Here are density of states near the Fermi level and Fermi velocity for 12 crystals of two elements. None of these are measured. They were calculated with r2SCAN in VASP. Before these calculations, the structures had been relaxed with PBE. Unlike the other columns, the mean atomic mass is not computed. The formula gives it.

| crystal | structure | DOS within 0.2 eV of the Fermi level (states/eV per atom) | mean Fermi velocity (×10⁵ m/s) | mean atomic mass (u) |
|---|---|---|---|---|
| AgRu | WC type | 0.66 | 5.953 | 104 |
| SnBi | I-4m2 | 0.52 | 10.989 | 164 |
| Pt2Ir | Immm | 1.64 | 3.695 | 194 |
| Ni2Rh | CdI2 type | 1.05 | 3.677 | 73 |
| CuSe | P4_2/mmc | 0.36 | 7.214 | 71 |
| FeCo | R-3m | 0.78 | 3.465 | 57 |
| VP | NiAs type | 0.62 | 2.397 | 41 |
| NiSi | Pmmn | 0.27 | 6.050 | 43 |
| CoO | rock salt | 1.89 | 0.845 | 37 |
| Al2Ir | P4/mmm | 0.27 | 9.742 | 82 |
| TiS | zinc blende | 1.29 | 2.466 | 40 |
| Y2C | R-3m | 0.77 | 2.369 | 63 |

Sort the crystals by density of states near the Fermi level. The Fermi velocity then mostly falls along the list. So a higher density of states near the Fermi level tends to go with a lower Fermi velocity. Pt2Ir and VP are one exception. The density of states near the Fermi level of Pt2Ir is higher (1.64 states/eV per atom against 0.62 states/eV per atom). But its Fermi velocity is higher (3.695 ×10⁵ m/s against 2.397 ×10⁵ m/s).